Table of band gaps for crystals of three elements

Below are 10 crystals of three elements. Their band gaps were computed at the DD-RSH-CAM level with VASP. Before these calculations, all structures had been relaxed with r2SCAN. One column is not a calculated result. The mean atomic mass follows from the formula of each crystal.

```
crystal      structure  band gap (eV)  mean atomic mass (u)
Si2PN3            P2_1          3.270                  21.5
Ca2SiO4         I4/mmm          8.174                  24.6
LiZnP     half-Heusler          1.933                  34.4
MgZn3S4          P-43m          4.314                  43.6
Ba2SiO4         I4/mmm          5.895                  52.4
Al2In3P5         I-4m2          2.247                  55.3
Ga4AsP3            R3m          2.186                  55.8
ZnSiAs2          I-42d          1.784                  60.8
Rb2PtCl6         Fm-3m          4.959                  64.3
Ba2SeS            R-3m          3.494                  96.4
```

Sorting by the mean atomic mass does not put the band gap in any clear order. The two quantities appear unrelated here. Look at the column for the band gap. Its largest entry, 8.174 eV, is that of Ca2SiO4. Its smallest entry, 1.784 eV, is that of ZnSiAs2. We now average the band gap over two groups. For the 4 crystals that contain phosphorus, the mean is 2.409 eV. For all others it is 4.770 eV.